**Log entry: ionisation energy and minimum direct gap of films that contain oxygen**

Table of ionisation energy and minimum direct gap for 12 films that contain oxygen. The calculations were done in GPAW 26.7.0 with HSE06@PBE. Before these calculations, all structures had been relaxed with PBEsol.

| crystal | crystal structure | film | ionisation energy (eV) | minimum direct gap (eV) |
|---|---|---|---|---|
| HfSnO4(010) | Cmmm | 13.6 Å | 8.7 | 3.721 |
| ZrO2(100) | – | 10 Å, O at the surface | 8.5 | 5.449 |
| TaAlO4(010) | C2/c | 15.0 Å | 8.2 | 5.108 |
| MgGeO3(100) | Pnma | 10.3 Å | 7.7 | 3.773 |
| SiGeN2O(010) | Cc | 11.3 Å | 7.5 | 3.930 |
| Mg5Zn2O7(110) | – | 10 Å, Zn at the surface | 7.1 | 2.921 |
| MgGe3SnO8(100) | – | 10 Å, Sn at the surface | 6.9 | 4.728 |
| HfSiO4(110) | F-43m | 5.8 Å | 6.7 | 2.702 |
| AlAgO2(11-20) | R-3m | 8.6 Å | 6.2 | 2.795 |
| AlBiO3(11-20) | R3c | 5.4 Å | 5.7 | 3.789 |
| Li2O(111) | – | 13 Å, Li at the surface | 5.2 | 4.320 |
| LaYO3(010) | C2/m | 5.7 Å | 5.0 | 3.875 |

Knowing the minimum direct gap here doesn't tell you much about the ionisation energy. ZrO2(100) comes out with the largest minimum direct gap, 5.449 eV. The smallest minimum direct gap belongs to HfSiO4(110), at 2.702 eV.